The table below covers 13 sheets that contain selenium. For each one it gives the energy above the bulk, layer spacing and mean nearest-neighbour distance as I computed them with PET-OMat-S+D3(BJ) in UPET 0.3.1.

| crystal | form | energy above the bulk (J/m²) | layer spacing (Å) | mean nearest-neighbour distance (Å) |
|---|---|---|---|---|
| Mo2Se3S | 2 layers | 0.6 | 6.276 | 2.462 |
| Zr2HfSe6 | 2 layers | 0.5 | 6.065 | 2.673 |
| Sb4Te3Se2S | 3 layers | 0.4 | 9.701 | 2.881 |
| Sb2As2Te5Se | 2 layers | 0.4 | 9.754 | 2.842 |
| Hf3SeS5 | 3 layers | 0.4 | 5.829 | 2.551 |
| InSb3Te3Se3 | 2 layers | 0.4 | 9.583 | 2.856 |
| ScSbTe2Se | 2 layers | 0.4 | 9.903 | 2.879 |
| BiSbSe3 | 2 layers | 0.4 | 9.489 | 2.860 |
| GaIn5Te2Se4 | 2 layers | 0.3 | 8.371 | 2.667 |
| Ga2In2Se3S | 2 layers | 0.3 | 8.099 | 2.530 |
| GaIn5Te3Se3 | 2 layers | 0.3 | 8.463 | 2.654 |
| Ga6SeS5 | 2 layers | 0.3 | 7.745 | 2.358 |
| Al2TeSe | 4 layers | 0.3 | 8.268 | 2.553 |

I get the largest layer spacing for ScSbTe2Se, 9.903 Å, and the smallest layer spacing for Hf3SeS5, 5.829 Å. I see a tendency for a larger layer spacing to come with a larger mean nearest-neighbour distance, with a few entries that don't follow it. One case that doesn't fit is Ga2In2Se3S compared with Zr2HfSe6. The layer spacing of Ga2In2Se3S is 8.099 Å and that of Zr2HfSe6 is 6.065 Å, but the mean nearest-neighbour distance of Ga2In2Se3S (2.530 Å) is smaller than the 2.673 Å of Zr2HfSe6.